**Band gap and mean nearest-neighbour distance of crystals that contain gallium**

Calculations with PBEsol in Quantum ESPRESSO give the band gap and mean nearest-neighbour distance of the 12 crystals that contain gallium shown in the table. Unlike the other quantities, the mean atomic mass is taken from the formula rather than calculated. As a rule, PBEsol yields band gaps that are smaller than measured ones. Some of these crystals exist only on paper, and calculations of this kind cannot show whether all of them can be made.

```
crystal        structure  mean atomic mass (u)  band gap (eV)  mean nearest-neighbour distance (Å)
YGaO3             I4/mcm                  41.3          3.523                                 2.01
Ga2In2SbAs3           Cm                  89.5          0.000                                 2.55
Ga3As2P            I-4m2                  65.0          0.828                                 2.41
Zr3HfGa2            Fmm2                  98.6          0.000                                 2.78
Ga4Sb3As             R3m                  89.9          0.000                                 2.57
NaLiGa2Te4           I-4                  85.0          1.607                                 2.69
KGaTeO              Pmm2                  63.1          0.000                                 2.31
GaInAs2           Pmn2_1                  83.6          0.000                                 2.49
Ga2AsP              R-3m                  61.3          0.000                                 2.57
Al3Ga2InN6            P1                  34.9          2.324                                 1.92
Ga3AsN2            I-4m2                  52.0          0.000                                 2.07
Ga2In4Sb2AsP3         Cm                  84.2          0.000                                 2.52
```

The mean nearest-neighbour distance ranges from 1.92 Å for Al3Ga2InN6 to 2.78 Å for Zr3HfGa2. In most cases the mean atomic mass is higher where the mean nearest-neighbour distance is larger. Although the mean nearest-neighbour distance of Ga2AsP is larger than that of GaInAs2 (2.57 Å against 2.49 Å), its mean atomic mass is lower (61.3 u against 83.6 u). The mean nearest-neighbour distance of Ga2In2SbAs3 (2.55 Å) is close to that of Ga2AsP (2.57 Å), while the mean atomic mass is 89.5 u and 61.3 u respectively.